Crystals that contain potassium: band gap and formation energy

Values of band gap and formation energy for 10 crystals that contain potassium are given below. They were calculated with Quantum ESPRESSO at the PBEsol level. Mean atomic masses are given from the formula and are not calculation results.

```
crystal            mean atomic mass (u)  band gap (eV)  formation energy (eV/atom)
Rb2K2ZnP2 (R3m)                   53.78           0.88                      -0.363
KNbCuN2 (P-4m2)                   44.71           0.00                      -0.350
KSb (P2_1/c)                      80.43           0.68                      -0.423
KHfTiBiO6 (F-43m)                 57.04           1.23                      -2.516
KLaBrN (R3m)                      67.98           2.04                      -1.424
RbK3Hg2O4 (Amm2)                  66.79           2.12                      -1.097
K6SeC (R-3m)                      40.70           0.00                       0.244
K4Li4Te3S (I4mm)                  49.92           2.48                      -1.101
KGa3 (Fm-3m)                      62.07           0.00                       0.137
CsKMg2F6 (Fm-3m)                  33.46           6.71                      -3.251
```

The formation energy and the band gap tend to move in opposite directions in this table. Compare RbK3Hg2O4 with KHfTiBiO6. The formation energy is -1.097 eV/atom for RbK3Hg2O4 and -2.516 eV/atom for KHfTiBiO6. The band gap is 2.12 eV for RbK3Hg2O4 and 1.23 eV for KHfTiBiO6, so RbK3Hg2O4 has the larger band gap despite its higher formation energy.